# Table of maximum atomic spin moment and maximum gap near the Fermi level: point defects in crystals that contain aluminium

This table holds the maximum atomic spin moment and maximum gap near the Fermi level of 10 point defects in crystals that contain aluminium. All values were computed in SIESTA at the PBE+D3 level. Structural relaxation was done first, with PBE, and the calculations here were run on the resulting structures.

| crystal | crystal structure | defect | max. spin moment of an atom (μB) | max. gap near the Fermi level (eV) |
|---|---|---|---|---|
| AlGa2N3 | P3m1 | Ga interstitial, cell of 37 atoms | 0.280 | 1.05 |
| Al3InO6 | R3 | Al vacancy (site 1 of 3), cell of 39 atoms | 0.355 | 3.39 |
| AlGa4InN6 | P3m1 | Ga interstitial, cell of 37 atoms | 0.266 | 0.79 |
| Al2GaInO6 | R3 | Cd-doped, cell of 40 atoms | 0.133 | 2.31 |
| AlGaO3 | R32 | Ga vacancy, cell of 39 atoms | 0.462 | 3.34 |
| Al3GaO6 | R-3 | Ge-doped, cell of 40 atoms | 0.289 | 2.98 |
| Al2O3 | C2/m | Al vacancy (6-fold site), cell of 29 atoms | 0.538 | 4.53 |
| ZnAl6SnN8 | Pm | O-doped, cell of 32 atoms | 0.290 | 1.11 |
| Mg2AlGa3O8 | Cm | Ga vacancy (4-fold site), cell of 27 atoms | 0.550 | 2.46 |
| AlInP2 | R3m | Pb-doped, cell of 28 atoms | 0.203 | 0.74 |

Crystals with a larger maximum gap near the Fermi level mostly have a larger maximum atomic spin moment as well, though not in every case. One case against the tendency: the Al vacancy in Al3InO6 has a maximum gap near the Fermi level of 3.39 eV and the Ga vacancy in Mg2AlGa3O8 one of 2.46 eV, but the maximum atomic spin moment of the Al vacancy in Al3InO6 (0.355 μB) is smaller than that of the Ga vacancy in Mg2AlGa3O8 (0.550 μB). Cd-doped Al2GaInO6 and the Ga interstitial in AlGa2N3 also go against the trend. Cd-doped Al2GaInO6 has the larger maximum gap near the Fermi level (2.31 eV against 1.05 eV), yet its maximum atomic spin moment is smaller (0.133 μB against 0.280 μB). The maximum gap near the Fermi level is largest for the Al vacancy in Al2O3 (4.53 eV) and smallest for Pb-doped AlInP2 (0.74 eV).